**Data brief on crystals of space group Pm: shear modulus, maximum zone-centre phonon frequency without LO shift and density**

The table holds calculated shear modulus, maximum zone-centre phonon frequency without LO shift and density for 9 crystals of space group Pm. All runs used PET-OMat-S+D3(BJ) in UPET.

```
crystal      shear modulus (GPa)  max. phonon at Γ, no LO shift (cm⁻¹)  density (g/cm³)
ZrSn3Se5S3                  18.2                                 313.0             5.33
Al3Ga2InSb6                 26.4                                 325.7             4.93
ScSb3Te4Se2                 20.0                                 222.2             6.15
Sb4Te4SeS                   18.8                                 205.4             6.25
TiSn3Se5S3                  18.7                                 315.2             5.27
HfSn3Se5S3                  17.8                                 310.4             5.83
In8Se5S3                    14.8                                 277.1             5.17
Hf2TeSeS2                   24.9                                 309.4             7.15
InSb3Te3Se3                 19.0                                 184.5             6.41
```

Al3Ga2InSb6 has the highest maximum zone-centre phonon frequency without LO shift here (325.7 cm⁻¹), while InSb3Te3Se3 has the lowest (184.5 cm⁻¹). I see a tendency for a higher density to go with a lower maximum zone-centre phonon frequency without LO shift. It is not without exceptions. I note an exception in ZrSn3Se5S3 and In8Se5S3. The density is 5.33 g/cm³ for ZrSn3Se5S3 and 5.17 g/cm³ for In8Se5S3, and the maximum zone-centre phonon frequency without LO shift is 313.0 cm⁻¹ and 277.1 cm⁻¹, so the maximum zone-centre phonon frequency without LO shift of ZrSn3Se5S3 is higher. The series TiSn3Se5S3 315.2 cm⁻¹, ZrSn3Se5S3 313.0 cm⁻¹, HfSn3Se5S3 310.4 cm⁻¹ varies a single element down its group. The maximum zone-centre phonon frequency without LO shift falls throughout. Averaged over the 4 crystals that contain tellurium, the maximum zone-centre phonon frequency without LO shift is 230.4 cm⁻¹, against 308.3 cm⁻¹ for the rest.